This table reports calculated maximum atomic spin moment and gap between filled and empty levels for 9 point defects in crystals that contain oxygen. The calculations were made with WC in SIESTA. The geometry of each crystal comes from a prior relaxation with HSE06.

| crystal | crystal structure | defect | max. spin moment of an atom (μB) | gap between filled and empty levels (eV) |
|---|---|---|---|---|
| LiO | P6_3/mmc | close pair of Co dopants, cell of 72 atoms | 1.7 | 0.164 |
| Al2O3 | R-3c | Nb-doped, cell of 70 atoms | 1.5 | 0.232 |
| Sc2Ge2O7 | C2/m | In-doped, cell of 33 atoms | 0.6 | 0.425 |
| BaO | NiAs type | As-doped, cell of 48 atoms | 0.6 | 0.252 |
| ScV2AgO7 | C2 | Mo-doped, cell of 33 atoms | 0.6 | 0.118 |
| ZrSiO4 | I4_1/a | As-doped, cell of 24 atoms | 0.5 | 0.367 |
| MgMoO4 | C2/m | Ta-doped, cell of 24 atoms | 0.4 | 0.000 |
| SiO2 | I-42d | Br-doped, cell of 24 atoms | 0.3 | 0.837 |
| Ba2SnO4 | I4/mmm | Bi-doped, cell of 35 atoms | 0.2 | 0.000 |

Across this set, the gap between filled and empty levels gives no reliable indication of the maximum atomic spin moment.